Below you will find 12 crystals that contain platinum. Their volume per atom and density of states near the Fermi level were calculated with rev-vdW-DF2, and VASP was the program used. Unlike the other columns, the mean atomic mass comes from the formula alone, not from the calculations.

| crystal | structure | mean atomic mass (u) | volume per atom (Å³) | DOS within 0.2 eV of the Fermi level (states/eV per atom) |
|---|---|---|---|---|
| Pt3Se4S2 | C2/m | 107.25 | 20.1 | 0.163 |
| PtWSnS6 | P3m1 | 76.67 | 19.9 | 0.165 |
| TiPtS4 | P-3m1 | 61.86 | 18.9 | 0.184 |
| HfPtTeSe3 | Pm | 123.01 | 23.9 | 0.203 |
| NiPtSi2 | Pmc2_1 | 77.49 | 13.7 | 0.244 |
| TiPtSe4 | P-3m1 | 93.14 | 21.5 | 0.296 |
| Pt2Te2SeS | P3m1 | 126.07 | 21.8 | 0.304 |
| HfVPtSe6 | P3m1 | 99.82 | 22.2 | 0.355 |
| PtMoTe2Se2 | P-6m2 | 117.36 | 22.9 | 0.376 |
| PtSbSe3 | C2/m | 110.75 | 23.0 | 0.432 |
| TaPt2Te6 | C2/m | 148.52 | 26.7 | 0.521 |
| NbPtTe2Se2 | P2/m | 116.85 | 25.2 | 0.709 |

Looking down the column, NbPtTe2Se2 has the highest density of states near the Fermi level in the table (0.709 states/eV per atom), while Pt3Se4S2 has the lowest (0.163 states/eV per atom). Next, compare volume per atom and density of states near the Fermi level. In this table, a larger volume per atom usually goes along with a higher density of states near the Fermi level. Not every pair follows it. Compare Pt3Se4S2 and NiPtSi2: the volume per atom of Pt3Se4S2 is 20.1 Å³, that of NiPtSi2 is 13.7 Å³, but for the density of states near the Fermi level we find 0.163 states/eV per atom for Pt3Se4S2 and 0.244 states/eV per atom for NiPtSi2, so the density of states near the Fermi level of Pt3Se4S2 is lower.